**Computed Young's modulus and longitudinal speed of sound of crystals of space group Pm**

We calculated the Young's modulus and longitudinal speed of sound of 16 crystals of space group Pm with MACE-MPA-0. The runs were done in MACE. The table below collects the results.

| crystal | Young's modulus (GPa) | longitudinal speed of sound (km/s) |
|---|---|---|
| ZrHfTi4N6 | 348.86 | 7.77 |
| Nb3Ir4WSi4 | 299.71 | 5.79 |
| Zr3Nb2Cr3N8 | 250.49 | 7.01 |
| Ni2PdPtSi3Ge | 176.10 | 5.35 |
| WGeO5 | 170.13 | 5.50 |
| LuYSc2O6 | 159.16 | 6.43 |
| Ba2Sc4ZrNbO12 | 155.91 | 6.49 |
| TiInH2O4 | 153.68 | 6.29 |
| ZrSi3Ge2N8 | 111.66 | 7.29 |
| ZrNi2PtSi4 | 111.43 | 5.18 |
| Re3MoSb2S4 | 109.93 | 3.81 |
| ZnCd2CuGe2O8 | 94.41 | 4.35 |
| K2Y2S3O | 64.37 | 4.92 |
| Mg3Zn4CdS8 | 61.31 | 5.25 |
| Al3Ga2InSb6 | 61.21 | 4.10 |
| AlCd2Ni | 56.29 | 3.43 |

We observe a positive trend between the Young's modulus and the longitudinal speed of sound. Exceptions may occur. An exception appears for Nb3Ir4WSi4 and ZrSi3Ge2N8. Their Young's moduli are 299.71 GPa and 111.66 GPa, so the Young's modulus of Nb3Ir4WSi4 is higher. Their longitudinal speeds of sound are 5.79 km/s and 7.29 km/s, so the longitudinal speed of sound of Nb3Ir4WSi4 is lower. Ni2PdPtSi3Ge and Ba2Sc4ZrNbO12 form one more exception. The higher Young's modulus belongs to Ni2PdPtSi3Ge (176.10 GPa, compared with 155.91 GPa for Ba2Sc4ZrNbO12). The longitudinal speed of sound of Ni2PdPtSi3Ge, at 5.35 km/s, is lower than the 6.49 km/s found for Ba2Sc4ZrNbO12. Consider ZrSi3Ge2N8 and Re3MoSb2S4. Their Young's moduli are close (111.66 GPa and 109.93 GPa). Their longitudinal speeds of sound are clearly different (7.29 km/s and 3.81 km/s). The Young's modulus reaches its maximum of 348.86 GPa for ZrHfTi4N6. Its minimum, 56.29 GPa, belongs to AlCd2Ni. For the 3 crystals that contain nitrogen, the Young's modulus averages 237.00 GPa. For the others, it averages 128.74 GPa.